# Comparing mean nearest-neighbour distance, Debye temperature and Young's modulus among crystals of two elements

For 10 crystals of two elements, we collect here the mean nearest-neighbour distance, Debye temperature and Young's modulus as calculated with optB86b-vdW using VASP 6.6.1.

| crystal | mean nearest-neighbour distance (Å) | elastic Debye temperature (K) | Young's modulus (GPa) |
|---|---|---|---|
| AlCo (CsCl type) | 2.4555 | 624.79 | 283 |
| MnCo (CsCl type) | 2.4473 | 531.35 | 277 |
| InN (rock salt) | 2.3396 | 487.61 | 249 |
| Al2Cu (antifluorite) | 2.4943 | 487.46 | 141 |
| NiSi2 (fluorite) | 2.3509 | 443.23 | 127 |
| SiGe (zinc blende) | 2.4249 | 441.51 | 130 |
| ScIr3 (Cu3Au type) | 2.7756 | 361.58 | 320 |
| SnSb (rock salt) | 3.0763 | 211.73 | 68 |
| ThSn3 (Cu3Au type) | 3.3433 | 210.20 | 85 |
| ThBi (NiAs type) | 3.2598 | 158.57 | 68 |

In this set the Debye temperature and the mean nearest-neighbour distance pull in opposite directions: where the Debye temperature is higher, the mean nearest-neighbour distance is mostly smaller. AlCo does not fit this tendency: its Debye temperature is higher than that of NiSi2 (624.79 K against 443.23 K), yet its mean nearest-neighbour distance is larger (2.4555 Å against 2.3509 Å). The largest mean nearest-neighbour distance in the table belongs to ThSn3 (3.3433 Å), and the smallest to InN (2.3396 Å).